### Computed surface energy and mean nearest-neighbour distance: films with (001) faces

For 6 films with (001) faces, surface energy and mean nearest-neighbour distance were calculated with rigid-ion Morse, using LAMMPS 22 Jul 2025.

```
crystal       crystal structure    film  surface energy (J/m²)  mean nearest-neighbour distance (Å)
TiO2(001)              I4_1/amd   4.8 Å                    1.3                                 1.92
ZnSn2O5(001)               Cmcm   5.2 Å                    2.0                                 1.94
SnO2(001)                rutile   4.8 Å                    2.7                                 1.94
ZnSnO3(001)                C2/m  12.0 Å                    1.1                                 1.96
MgO(001)              rock salt   8.5 Å                    1.1                                 2.11
CoO(001)              rock salt  16.7 Å                    1.0                                 2.12
```

Of all crystals here, CoO(001) has the largest mean nearest-neighbour distance and TiO2(001) the smallest. Where the surface energy is higher, the mean nearest-neighbour distance is usually smaller. SnO2(001) does not fit this trend. Its surface energy is higher than that of TiO2(001) (2.7 J/m² against 1.3 J/m²), yet its mean nearest-neighbour distance is larger (1.94 Å against 1.92 Å).